Calculated distance to the site's neighbours and change in volume per atom of point defects in crystals that contain silicon

The table below lists the distance to the site's neighbours and change in volume per atom of 9 point defects in crystals that contain silicon, all calculated with PET-OMat-S in UPET.

```
crystal     crystal structure                                           defect  mean distance to neighbours (Å)  change in volume (%)
NbSi2                  P6_422                        W-doped, cell of 27 atoms                            2.694                −0.978
Co3PdSi3Ge                 R3                                         16.7% Al                            2.692                 5.710
SiSn                     R-3m                                         7.14% Al                            2.576                −1.923
Cr3Si                   Pm-3n                                         12.5% Ga                            2.561                 0.837
Co2NiSi6               I4/mmm                       Zn-doped, cell of 36 atoms                            2.464                 1.807
Pt5SiSb                P4/mmm                                           20% Ir                            2.455                −1.253
OsSi                       R3  12.5% Ir, +1% biaxial strain in the (111) plane                            2.429                 0.285
CdAg2SiS4              Pmn2_1                       Zn-doped, cell of 32 atoms                            2.403                −1.722
SiC                    P6_3mc                                          12.5% B                            2.007                 2.549
```

The change in volume per atom and the distance to the site's neighbours do not appear to be related in any clear way here. The change in volume per atom is largest for Co3PdSi3Ge with 16.7% Al, at 5.710 %, and smallest for SiSn with 7.14% Al, at −1.923 %.